Calculated minimum direct gap and effective electron mass of crystals that contain indium

The table lists the minimum direct gap and effective electron mass of 12 crystals that contain indium, calculated with PBE in CP2K. The geometries used here came from an earlier relaxation with PBEsol.

| crystal | structure | minimum direct gap (eV) | electron mass (mₑ) |
|---|---|---|---|
| AlIn2Cu3O6 | P-3m1 | 1.038 | 0.568 |
| ScInO3 | R3c | 2.916 | 0.404 |
| KInS2 | I-42d | 1.989 | 0.330 |
| AlInO3 | R3c | 2.467 | 0.286 |
| YAl4InN6 | Cm | 2.338 | 0.271 |
| AlIn3O6 | R3 | 1.927 | 0.210 |
| Ga5InN6 | Cm | 1.279 | 0.137 |
| AlGaIn2S6 | P-6m2 | 0.415 | 0.096 |
| Al2InAs3 | Cm | 1.096 | 0.081 |
| GaIn6P7 | R3m | 0.513 | 0.065 |
| AlIn5As2P4 | Cm | 0.664 | 0.053 |
| GaIn4AsP4 | Cm | 0.448 | 0.044 |

For minimum direct gap, the extremes were ScInO3 at 2.916 eV and AlGaIn2S6 at 0.415 eV. Crystals with a larger effective electron mass mostly had a larger minimum direct gap as well. A counterexample was AlIn2Cu3O6 compared with YAl4InN6. Its effective electron mass of 0.568 mₑ exceeded the 0.271 mₑ of YAl4InN6, but its minimum direct gap of 1.038 eV was smaller than the 2.338 eV of YAl4InN6. For the crystals that contain phosphorus, 3 in all, the mean minimum direct gap came to 0.542 eV. The others averaged 1.718 eV.